**Computed effective electron mass, volume per atom and minimum direct gap of selected crystals of three elements**

Calculations with LDA in GPAW were carried out for 9 crystals of three elements, and the resulting effective electron mass, volume per atom and minimum direct gap are collected below.

| crystal | structure | electron mass (mₑ) | volume per atom (Å³) | minimum direct gap (eV) |
|---|---|---|---|---|
| TiPdGe | half-Heusler | 1.14 | 16.529 | 1.54 |
| TaAgO3 | R-3c | 0.45 | 11.578 | 1.74 |
| LuVO4 | I4_1/amd | 1.01 | 12.188 | 2.95 |
| AlIn2As3 | Imm2 | 0.03 | 25.460 | 0.34 |
| Lu2Ge2O5 | P-3m1 | 0.36 | 13.504 | 0.76 |
| CsBiSe2 | R-3m | 0.16 | 31.939 | 1.28 |
| Al4SeS3 | P3m1 | 0.49 | 21.650 | 2.23 |
| BaSnS2 | R-3m | 0.26 | 27.246 | 1.20 |
| BaSnS2 | P2_1/c | 0.35 | 27.083 | 1.72 |

Crystals with a larger effective electron mass tend to have a smaller volume per atom, though not without exceptions. An exception is seen for TiPdGe and TaAgO3: TiPdGe has the larger effective electron mass of the two (1.14 mₑ against 0.45 mₑ), yet its volume per atom is larger (16.529 Å³ against 11.578 Å³). Values of the volume per atom range from 11.578 Å³ for TaAgO3 to 31.939 Å³ for CsBiSe2.